### Surface energy and mean nearest-neighbour distance for a set of films with (100) faces

I run MACE-MPA-0 calculations in MACE for 7 films with (100) faces, and the table shows the resulting surface energy and mean nearest-neighbour distance.

```
crystal,crystal structure,film,surface energy (J/m²),mean nearest-neighbour distance (Å)
La2NiS4(100),I4/mmm,9.4 Å,0.34,2.53
TiSnO4(100),I-4m2,3.8 Å,0.53,1.92
NiCu2Sn(100),Pmmn,6.4 Å,0.92,2.59
SiGeO4(100),Cmmm,15.3 Å,1.13,1.80
SnO2(100),rutile,9.5 Å,1.15,2.06
Ti2CoNiSi2(100),Pmn2_1,3.7 Å,2.31,2.35
V3B4(100),Immm,7.4 Å,3.86,1.93
```

Sorting by mean nearest-neighbour distance does not bring the surface energy into any clear order in this set. SiGeO4(100) has the smallest mean nearest-neighbour distance, 1.80 Å, and NiCu2Sn(100) the largest, 2.59 Å. TiSnO4(100) and V3B4(100) have nearly the same mean nearest-neighbour distance, 1.92 Å and 1.93 Å, but their surface energy differs clearly: 0.53 J/m² against 3.86 J/m².